Calculated maximum atomic spin moment, volume per atom and formation energy of crystals that contain oxygen

VASP 6.6.1 calculations at the PBE+U level were carried out for 7 crystals that contain oxygen, and the resulting maximum atomic spin moment, volume per atom and formation energy are tabulated below.

| crystal | structure | max. spin moment of an atom (μB) | volume per atom (Å³) | formation energy (eV/atom) |
|---|---|---|---|---|
| Li2MnNi2O6 | C2 | 3.1 | 9.63 | -1.61 |
| Zn2CoSb2O8 | C2/c | 2.7 | 11.70 | -1.76 |
| Ca2NiWO6 | P2_1/c | 1.8 | 11.92 | -2.64 |
| Cr2Al2Sb2O9 | Pbam | 2.9 | 12.92 | -2.53 |
| KLiFeO2 | Cccm | 3.6 | 13.83 | -1.64 |
| Cs2Zn2Fe4O7 | P4_2/mnm | 3.7 | 15.00 | -1.50 |
| Rb3CrSi2O7 | C2/c | 2.9 | 18.23 | -2.62 |

Among the crystals listed, Cs2Zn2Fe4O7 has the highest formation energy, at -1.50 eV/atom, and Ca2NiWO6 the lowest, at -2.64 eV/atom. The maximum atomic spin moment is mostly larger where the formation energy is higher. Against this trend, the maximum atomic spin moment of Zn2CoSb2O8 (2.7 μB) is smaller than that of Rb3CrSi2O7 (2.9 μB), even though the formation energy of Zn2CoSb2O8 (-1.76 eV/atom) is higher than that of Rb3CrSi2O7 (-2.62 eV/atom).